The table below lists the minimum optical phonon frequency and Debye temperature of 12 elemental crystals, all calculated with PBEsol in VASP.

| crystal | min. optical phonon at Γ (cm⁻¹) | elastic Debye temperature (K) |
|---|---|---|
| C (Ia-3) | 759 | 2226 |
| Be (hcp) | 472 | 1480 |
| Si (Ia-3) | 149 | 608 |
| Ni (hcp) | 142 | 471 |
| Rh (P6_3/mmc) | 96 | 486 |
| Mg (P6_3/mmc) | 88 | 382 |
| Te (P3_121) | 80 | 196 |
| Zr (P6/mmm) | 68 | 306 |
| Ge (P4_2/mnm) | 54 | 304 |
| Ca (P6_3/mmc) | 45 | 221 |
| Co (Fd-3m) | 39 | 471 |
| Ge (Cmcm) | 33 | 315 |

There is a rough trend that the Debye temperature is higher where the minimum optical phonon frequency is higher. Te and Co do not follow this. The minimum optical phonon frequency of Te is higher (80 cm⁻¹ versus 39 cm⁻¹), but its Debye temperature of 196 K is lower than the 471 K of Co.